### Calculated ionisation energy, electron affinity and minimum direct gap of films that contain magnesium

Using CP2K at the PBE level, the ionisation energy, electron affinity and minimum direct gap were computed for 14 films that contain magnesium, and the table below reports them. The structures used here were relaxed beforehand with r2SCAN, a separate method from the one used for the properties.

```
crystal          crystal structure    film  ionisation energy (eV)  electron affinity (eV)  minimum direct gap (eV)
MgSe(110)              zinc blende   4.2 Å                    6.60                   3.481                      3.2
MgTiO3(001)                   C2/m   6.4 Å                    6.89                   3.821                      3.1
Sr2MgWO6(100)                 I4/m   5.6 Å                    4.86                   2.073                      2.8
MgTi2O5(001)                  Cmcm  10.0 Å                    6.15                   3.943                      2.6
Mg4Zn3O7(001)                 C2/m  13.4 Å                    5.53                   3.752                      2.4
MgC2(001)                   I4/mmm  16.9 Å                    6.85                   4.788                      2.4
MgZnSe2(11-20)                P3m1  10.4 Å                    5.89                   3.598                      2.3
MgCd2S3(010)                  Imm2  12.2 Å                    6.33                   4.286                      2.0
MgCdHg3S5(100)                Imm2   4.1 Å                    5.75                   4.137                      1.6
LiMgAs(110)           half-Heusler  11.0 Å                    4.73                   3.305                      1.4
CaMg2Sb2(10-11)              P-3m1  14.2 Å                    4.96                   3.902                      1.1
MgCdS2(11-20)                 R-3m   7.6 Å                    5.28                   4.410                      0.9
KMgBi(100)                  P4/nmm   9.7 Å                    3.40                   2.893                      0.5
MgSiN2(11-20)                 R-3m   4.2 Å                    4.07                   3.628                      0.4
```

Of the crystals in the table, MgSe(110) has the largest minimum direct gap, at 3.2 eV, and MgSiN2(11-20) the smallest minimum direct gap, at 0.4 eV. Across the table, crystals with a larger minimum direct gap mostly have a higher ionisation energy as well, although the link is not strict. A counterexample appears with Sr2MgWO6(100) and MgCd2S3(010): with 2.8 eV against 2.0 eV, Sr2MgWO6(100) has the larger minimum direct gap, and still its ionisation energy is lower, at 4.86 eV compared with 6.33 eV. If the crystals that contain oxygen are taken separately, their 4 values of minimum direct gap average 2.7 eV, whereas the others average 1.6 eV.